Calculated work function, surface energy and mean nearest-neighbour distance for 14 films with (100) faces are tabulated here. Method: PBEsol, program: GPAW 26.7.0.

| crystal | crystal structure | film | work function (eV) | surface energy (J/m²) | mean nearest-neighbour distance (Å) |
|---|---|---|---|---|---|
| FeB2(100) | Pnma | 11.9 Å | 5.340 | 3.1 | 1.809 |
| ScVB2(100) | Pmn2_1 | 6.1 Å | 3.683 | 2.8 | 1.995 |
| InB2P3(100) | Imm2 | 5.1 Å | 5.338 | 1.1 | 2.044 |
| ScCu2PS2(100) | I4/mmm | 3.7 Å | 5.796 | 0.8 | 2.267 |
| V2SeS(100) | Pmmn | 4.8 Å | 4.258 | 1.1 | 2.281 |
| WP2(100) | C2/m | 14.8 Å | 4.696 | 1.8 | 2.399 |
| GaNi2Sb(100) | Pmn2_1 | 7.3 Å | 4.584 | 1.4 | 2.404 |
| NiCu3Ag2(100) | C2/m | 8.0 Å | 4.462 | 1.5 | 2.527 |
| TiNbSi3Ge(100) | C2 | 6.3 Å | 4.353 | 2.1 | 2.563 |
| TaW2Mo2(100) | C2/m | 6.5 Å | 4.391 | 3.8 | 2.623 |
| TaMo(100) | Cmmm | 11.2 Å | 3.993 | 3.6 | 2.680 |
| In4CuAu(100) | I422 | 10.2 Å | 4.091 | 0.7 | 2.728 |
| Lu2InPd2(100) | P4/mbm | 7.5 Å | 3.458 | 1.5 | 2.786 |
| Ba2Bi(100) | I4/mmm | 10.4 Å | 2.163 | 0.4 | 3.517 |

In most cases a larger mean nearest-neighbour distance comes with a smaller work function. NiCu3Ag2(100) and ScVB2(100) run against this: NiCu3Ag2(100) has the larger mean nearest-neighbour distance (2.527 Å against 1.995 Å), yet its work function is larger, 4.462 eV against 3.683 eV.

ScCu2PS2(100) (mean nearest-neighbour distance 2.267 Å, work function 5.796 eV) and V2SeS(100) (mean nearest-neighbour distance 2.281 Å, work function 4.258 eV) match in mean nearest-neighbour distance but not in work function. Ba2Bi(100) has the largest mean nearest-neighbour distance (3.517 Å), FeB2(100) the smallest (1.809 Å).